## Table of change in volume per atom and distance to the site's neighbours for ruthenium-doped crystals

The table lists the change in volume per atom and distance to the site's neighbours of 11 ruthenium-doped crystals, calculated with r2SCAN+D3(BJ)-ATM in the unnamed plane-wave code.

\begin{tabular}{lrrrr}
\hline
crystal & crystal structure & defect & change in volume (\%) & mean distance to neighbours (Å) \\
\hline
SnO2 & P4\_2/mnm & Ru-doped, cell of 24 atoms & -1.4 & 2.00 \\
K2TaNbO6 & P4/mmm & Ru-doped, cell of 40 atoms & -1.0 & 1.96 \\
CdTe & zinc blende & Ru-doped, cell of 32 atoms & -1.6 & 2.62 \\
MoP2 & Cmc2\_1 & Ru-doped, cell of 36 atoms & -0.3 & 2.48 \\
ZnS & P6\_3mc & Ru-doped, cell of 48 atoms & 0.1 & 2.33 \\
SrTiO3 & I4/mcm & Ru-doped, cell of 40 atoms & 0.2 & 1.97 \\
LiNbO3 & R-3 & Ru-doped, cell of 40 atoms & -0.9 & 1.96 \\
KNbO3 & Amm2 & Ru-doped, cell of 40 atoms & -1.4 & 1.97 \\
ZrO2 & P4\_2/nmc & Ru-doped, cell of 48 atoms & 0.6 & 1.97 \\
LaAlO3 & R-3c & Ru-doped, cell of 40 atoms & 2.1 & 2.01 \\
MoSe2 & P6\_3/mmc & Ru-doped, cell of 24 atoms & 0.1 & 2.50 \\
\hline
\end{tabular}

The largest change in volume per atom in the table belongs to Ru-doped LaAlO3 (2.1 %), the smallest to Ru-doped CdTe (-1.6 %). The distance to the site's neighbours and the change in volume per atom show no evident connection here. Crystals that contain niobium, 3 in number, show a mean change in volume per atom of -1.1 %, while the others show 0.0 %.